Calculated minimum direct gap and effective electron mass of crystals that contain magnesium

For 10 crystals that contain magnesium I have computed the minimum direct gap and effective electron mass with LDA, using FLEUR. The results are collected in the table below. The atomic positions and cell shapes are those obtained by an earlier relaxation with PBEsol. I have included the mean atomic mass for reference. It is taken from the formula, not computed.

| crystal | structure | minimum direct gap (eV) | mean atomic mass (u) | electron mass (mₑ) |
|---|---|---|---|---|
| Mg2FeH6 | Fm-3m | 1.74 | 12 | 0.746 |
| MgHgS2 | P-4m2 | 0.96 | 72 | 0.134 |
| KNaMg2As2 | P4mm | 0.86 | 43 | 0.113 |
| Na2MgZnAs2 | P-4m2 | 0.41 | 48 | 0.055 |
| Mg3Te2Se | P-6m2 | 0.96 | 68 | 0.344 |
| MgZn2CdO4 | Amm2 | 0.67 | 41 | 0.175 |
| MgCd2S3 | P3m1 | 1.36 | 58 | 0.152 |
| MgZnO2 | P-4m2 | 1.93 | 30 | 0.262 |
| Mg4ZnO5 | I4/m | 3.86 | 24 | 0.331 |
| MgTe3 | P-42_1m | 0.54 | 102 | 0.149 |

Looking down the table, I see that the crystals with a larger minimum direct gap mostly show a larger effective electron mass too. Consider MgHgS2 and MgZn2CdO4. The minimum direct gap is 0.96 eV for MgHgS2 and 0.67 eV for MgZn2CdO4, so MgHgS2 has the larger minimum direct gap. Its effective electron mass, however, is smaller: 0.134 mₑ, as against 0.175 mₑ.